Data brief: elastic constant C33 and Young's modulus of crystals that contain antimony

The table lists elastic constant C33 and Young's modulus for 11 crystals that contain antimony. All values were calculated with SevenNet-0 in SevenNet 0.13.0.

| crystal | structure | C33 (GPa) | Young's modulus (GPa) |
|---|---|---|---|
| TiCrCo2Sb2 | R3m | 173 | 94.20 |
| GaB3Sb2As2 | P3m1 | 171 | 92.78 |
| Ba2TaSbO6 | P4/mmm | 170 | 141.44 |
| AlGaSbAs | P3m1 | 100 | 55.88 |
| ScAl2GaSb4 | P4/mmm | 95 | 47.14 |
| AlGa4SbAs4 | R3m | 93 | 59.23 |
| Ga2In3Sb2As3 | R3m | 73 | 43.63 |
| GaIn3Sb2As2 | P3m1 | 70 | 35.73 |
| AlGa2Sb3 | P3m1 | 69 | 44.21 |
| Ba4BiSb | I4mm | 55 | 22.70 |
| LiLaSb2 | P4/nmm | 53 | 56.59 |

The trend is positive. A higher Young's modulus usually comes with a higher elastic constant C33. Compare LiLaSb2 with Ga2In3Sb2As3. The Young's modulus of LiLaSb2 is higher, at 56.59 GPa against 43.63 GPa. The elastic constant C33 of LiLaSb2 is lower, at 53 GPa against 73 GPa. This breaks the trend. The tendency also breaks for AlGa4SbAs4 and AlGaSbAs. AlGa4SbAs4 leads in Young's modulus with 59.23 GPa to 55.88 GPa. Its elastic constant C33 of 93 GPa is nonetheless lower than the 100 GPa found for AlGaSbAs. For elastic constant C33, TiCrCo2Sb2 leads with 173 GPa. LiLaSb2 comes last with 53 GPa.